# Density of states near the Fermi level and volume per atom for crystals of space group R-3m

The table below gives calculated density of states near the Fermi level and volume per atom for 14 crystals of space group R-3m, obtained with r2SCAN as implemented in VASP. Mean atomic mass depends only on the formula, so it is listed as given rather than computed.

<table>
<tr><th>crystal</th><th>DOS within 0.2 eV of the Fermi level (states/eV per atom)</th><th>mean atomic mass (u)</th><th>volume per atom (Å³)</th></tr>
<tr><td>Hf2Ti3C5</td><td>0.132</td><td>56.1</td><td>11.107</td></tr>
<tr><td>CrB3</td><td>0.166</td><td>21.1</td><td>7.900</td></tr>
<tr><td>NiIrSi4</td><td>0.184</td><td>60.5</td><td>14.185</td></tr>
<tr><td>Al4AsP3</td><td>0.238</td><td>34.5</td><td>16.566</td></tr>
<tr><td>CuAuBr2</td><td>0.245</td><td>105.1</td><td>21.391</td></tr>
<tr><td>AlAg4</td><td>0.270</td><td>91.7</td><td>16.920</td></tr>
<tr><td>TiZnH6</td><td>0.288</td><td>14.9</td><td>6.435</td></tr>
<tr><td>Al3Rh</td><td>0.432</td><td>46.0</td><td>15.026</td></tr>
<tr><td>Nb4WC5</td><td>0.436</td><td>61.6</td><td>11.217</td></tr>
<tr><td>NiCu4</td><td>0.451</td><td>62.6</td><td>11.220</td></tr>
<tr><td>In2Ni3Cu3</td><td>0.498</td><td>74.5</td><td>13.207</td></tr>
<tr><td>TaNbGe2</td><td>0.617</td><td>104.8</td><td>18.067</td></tr>
<tr><td>ZrAg</td><td>0.994</td><td>99.5</td><td>20.013</td></tr>
<tr><td>Sr4La</td><td>1.600</td><td>97.9</td><td>51.739</td></tr>
</table>

Of the crystals listed, TiZnH6 has the smallest volume per atom (6.435 Å³) and Sr4La the largest (51.739 Å³). Sorting the table by mean atomic mass shows that the volume per atom is mostly larger where the mean atomic mass is higher, though not in every case.

Nb4WC5 and Al4AsP3 go against this tendency. The mean atomic mass of Nb4WC5 is higher (61.6 u compared with 34.5 u), but its volume per atom, at 11.217 Å³, is smaller than the 16.566 Å³ of Al4AsP3. ZrAg and Sr4La have nearly the same mean atomic mass (99.5 u and 97.9 u) but clearly different values of volume per atom (20.013 Å³ and 51.739 Å³).